**A comparison of work function and density of states near the Fermi level across films that contain silicon**

Calculations with revPBE in GPAW 26.7.0 provide the work function and density of states near the Fermi level of 13 films that contain silicon, which are set out in the table below. The geometries were not relaxed anew here, but taken from an earlier relaxation with PBE.

```
crystal	crystal structure	film	work function (eV)	DOS within 0.2 eV of the Fermi level (states/eV per atom)
TiNiSi(001)	P4/nmm	18.6 Å	3.33	0.537
TiSi2(001)	Fddd	10.7 Å	3.60	0.607
HfTiSi2(010)	P2_1/m	7.4 Å	3.62	0.582
TiSi(100)	Cmmm	10.9 Å	3.76	0.674
TiVSi4(110)	F222	4.1 Å	3.83	0.699
TaSiC2(11-20)	P3m1	9.7 Å	3.84	0.305
HfSi(001)	Pnma	13.1 Å	3.93	0.597
VSi(010)	Amm2	7.5 Å	3.95	0.698
NiSi(001)	Pnma	11.2 Å	4.36	0.398
TiNiSi2(100)	Pmn2_1	3.8 Å	4.40	0.629
HfIrSi2(100)	Pmn2_1	4.0 Å	4.41	0.604
WSiGe(100)	I4mm	4.9 Å	4.66	0.491
CoSi2(111)	–	12 Å, Si at the surface	4.93	0.533
```

For the crystals considered here, knowing the work function says little about the density of states near the Fermi level, as no consistent relation between them can be seen. The mean density of states near the Fermi level is 0.621 states/eV per atom among the 6 crystals that contain titanium and 0.518 states/eV per atom among those that do not.